**Crystals of three elements and their calculated minimum optical phonon frequency, density of states near the Fermi level, volume per atom and maximum zone-centre phonon frequency without LO shift**

The table below lists the minimum optical phonon frequency, density of states near the Fermi level, volume per atom and maximum zone-centre phonon frequency without LO shift of 8 crystals of three elements, calculated with PBEsol in the unnamed plane-wave code.

| crystal | min. optical phonon at Γ (cm⁻¹) | DOS within 0.2 eV of the Fermi level (states/eV per atom) | volume per atom (Å³) | max. phonon at Γ, no LO shift (cm⁻¹) |
|---|---|---|---|---|
| TaNbGe (P3m1) | 133 | 0.5 | 17.7 | 277.4 |
| TiCu4Pt (F-43m) | 79 | 0.4 | 12.5 | 393.2 |
| MoSiO5 (Amm2) | 115 | 0.2 | 11.2 | 897.0 |
| AlNiRh (P3m1) | 106 | 0.6 | 12.6 | 389.2 |
| TiAl5Cu (P4/mmm) | 159 | 0.6 | 15.6 | 349.6 |
| In2CuIr (P4/mmm) | 93 | 0.5 | 16.5 | 199.6 |
| ZrHfN2 (P6_3/mmc) | 83 | 0.1 | 11.6 | 588.5 |
| ThInIr (P-62m) | 74 | 0.7 | 22.1 | 176.9 |

For most of the crystals, a higher maximum zone-centre phonon frequency without LO shift goes together with a lower density of states near the Fermi level. One departure from the trend involves AlNiRh and TaNbGe: AlNiRh has the higher maximum zone-centre phonon frequency without LO shift of the two (389.2 cm⁻¹ versus 277.4 cm⁻¹) but the higher density of states near the Fermi level (0.6 states/eV per atom versus 0.5 states/eV per atom).

TiAl5Cu and In2CuIr likewise do not follow the tendency. With 349.6 cm⁻¹, the maximum zone-centre phonon frequency without LO shift of TiAl5Cu is higher than the 199.6 cm⁻¹ of In2CuIr, but its density of states near the Fermi level (0.6 states/eV per atom) is higher than that of In2CuIr (0.5 states/eV per atom). Among the crystals considered, ThInIr has the highest density of states near the Fermi level (0.7 states/eV per atom) and ZrHfN2 the lowest (0.1 states/eV per atom).